The table below lists the ionisation energy, electron affinity and minimum direct gap of 8 films with (100) faces, all calculated with HSE03 in VASP. Structure relaxation was done separately, with r2SCAN, ahead of the calculations reported here.

```
crystal,crystal structure,film,ionisation energy (eV),electron affinity (eV),minimum direct gap (eV)
Zn2AgBO4(100),I-42m,11.8 Å,7.20,5.3,1.9
ZrHfTi2O8(100),Imm2,10.1 Å,7.93,4.9,3.0
Al2Ga3As5(100),I-4m2,8.0 Å,5.45,3.9,2.0
GaIn2SbAs2(100),Imm2,8.6 Å,5.13,3.7,1.4
Sn4PbSe5(100),I4/mmm,8.5 Å,4.71,3.6,1.2
Cd5Te4Se(100),I-4m2,4.5 Å,5.77,3.4,2.4
Sc5InN6(100),C2/m,14.3 Å,3.77,2.8,1.0
Sc3InN4(100),I4/mmm,11.3 Å,4.39,2.3,2.1
```

The largest minimum direct gap in the table belongs to ZrHfTi2O8(100) (3.0 eV). The smallest minimum direct gap belongs to Sc5InN6(100) (1.0 eV). In most cases, the crystals with a higher ionisation energy also show a larger minimum direct gap. Exceptions exist. For Zn2AgBO4(100), the ionisation energy is 7.20 eV and the minimum direct gap 1.9 eV, for Sc3InN4(100) they are 4.39 eV and 2.1 eV, so the ionisation energy of Zn2AgBO4(100) is higher while its minimum direct gap is smaller.